### Vanadium-doped crystals, with maximum atomic spin moment and density of states near the Fermi level

For each of 7 vanadium-doped crystals, maximum atomic spin moment and density of states near the Fermi level are given. These were obtained with r2SCAN, run in VASP. Prior to these calculations, all structures had been relaxed with PBEsol.

| crystal | crystal structure | defect | max. spin moment of an atom (μB) | DOS within 0.4 eV of the Fermi level (states/eV per atom) |
|---|---|---|---|---|
| TiAu2 | I4/mmm | V-doped, cell of 27 atoms | 2.1 | 0.518 |
| Si2Ge3Sn | P3m1 | V-doped, cell of 24 atoms | 1.6 | 0.163 |
| HfZn2 | cubic Laves | V-doped, cell of 24 atoms | 0.0 | 0.846 |
| Ti3CoCuRu | P4mm | V-doped, cell of 24 atoms | 1.4 | 0.743 |
| MnCrAs | P4/nmm | V-doped, cell of 24 atoms | 3.5 | 0.651 |
| NbS2 | – | V-doped, sheet, cell of 36 atoms | 1.5 | 0.457 |
| TaFe2 | cubic Laves | V-doped, cell of 24 atoms | 2.1 | 0.872 |

Knowing the maximum atomic spin moment of a crystal here says little about its density of states near the Fermi level. Of all entries, V-doped TaFe2 has the highest density of states near the Fermi level (0.872 states/eV per atom) and V-doped Si2Ge3Sn the lowest (0.163 states/eV per atom).